Films that contain arsenic: calculated electron affinity and band gap

This table collects the calculated electron affinity and band gap of 9 films that contain arsenic. GPAW serves for all calculations, which use PBE+D3. We relax all crystal structures with PBE before these calculations.

```
crystal,crystal structure,film,electron affinity (eV),band gap (eV)
BAsO4(100),I-4,4.6 Å,3.3,2.70
Mg2AsI(11-20),R3m,4.5 Å,3.2,2.07
AlGaSbAs(11-20),P3m1,4.2 Å,3.5,1.65
Ga2InSbAs2(11-20),P3m1,4.3 Å,3.8,1.33
Ga3As2P(100),Imm2,8.0 Å,3.9,1.16
Al6As5P(010),Cm,18.1 Å,4.4,0.99
GaAs(110),–,"10 Å, As at the surface",4.1,0.88
Ge15As2N18(0001),–,"8 Å, As at the surface",4.5,0.85
InAs(110),zinc blende,10.9 Å,4.1,0.64
```

The band gap ranges from 0.64 eV for InAs(110) to 2.70 eV for BAsO4(100). A larger electron affinity mostly goes with a smaller band gap in this set. Al6As5P(010) and InAs(110) illustrate a departure: the electron affinity is 4.4 eV for Al6As5P(010) and 4.1 eV for InAs(110), but the band gap of Al6As5P(010) (0.99 eV) is larger than that of InAs(110) (0.64 eV).